### Point defects in crystals that contain tin, calculated distance to the site's neighbours and density of states near the Fermi level

Calculated distance to the site's neighbours and density of states near the Fermi level of 7 point defects in crystals that contain tin (PBE+D3(BJ), VASP 6.6.1).

```json
[
  {"crystal": "SnO", "crystal structure": "P4/nmm", "defect": "N-doped, cell of 32 atoms", "mean distance to neighbours (Å)": 2.176, "DOS within 0.4 eV of the Fermi level (states/eV per atom)": 0.095},
  {"crystal": "ZrSnSe2S2", "crystal structure": "P2/m", "defect": "12.5% P", "mean distance to neighbours (Å)": 2.611, "DOS within 0.4 eV of the Fermi level (states/eV per atom)": 0.240},
  {"crystal": "HfSnTe2S2", "crystal structure": "P3m1", "defect": "Ga-doped, −0.5% biaxial strain in the (0001) plane, cell of 24 atoms", "mean distance to neighbours (Å)": 2.677, "DOS within 0.4 eV of the Fermi level (states/eV per atom)": 0.288},
  {"crystal": "TiSnSe4", "crystal structure": "P2_1/m", "defect": "25% In", "mean distance to neighbours (Å)": 2.744, "DOS within 0.4 eV of the Fermi level (states/eV per atom)": 0.329},
  {"crystal": "MoSnS4", "crystal structure": "Pmmn", "defect": "Br-doped, cell of 24 atoms", "mean distance to neighbours (Å)": 2.783, "DOS within 0.4 eV of the Fermi level (states/eV per atom)": 0.315},
  {"crystal": "NbSnS4", "crystal structure": "P-3m1", "defect": "25% Sb", "mean distance to neighbours (Å)": 2.928, "DOS within 0.4 eV of the Fermi level (states/eV per atom)": 0.372},
  {"crystal": "PtSnTe4", "crystal structure": "P2/m", "defect": "Bi-doped, cell of 24 atoms", "mean distance to neighbours (Å)": 3.068, "DOS within 0.4 eV of the Fermi level (states/eV per atom)": 0.423}
]
```

- The density of states near the Fermi level ranges from 0.095 states/eV per atom for N-doped SnO to 0.423 states/eV per atom for Bi-doped PtSnTe4.
- On the whole, the density of states near the Fermi level is higher where the distance to the site's neighbours is larger.
- Compared with TiSnSe4 with 25% In, Br-doped MoSnS4 has the larger distance to the site's neighbours (2.783 Å against 2.744 Å), yet its density of states near the Fermi level of 0.315 states/eV per atom is lower than the 0.329 states/eV per atom of TiSnSe4 with 25% In.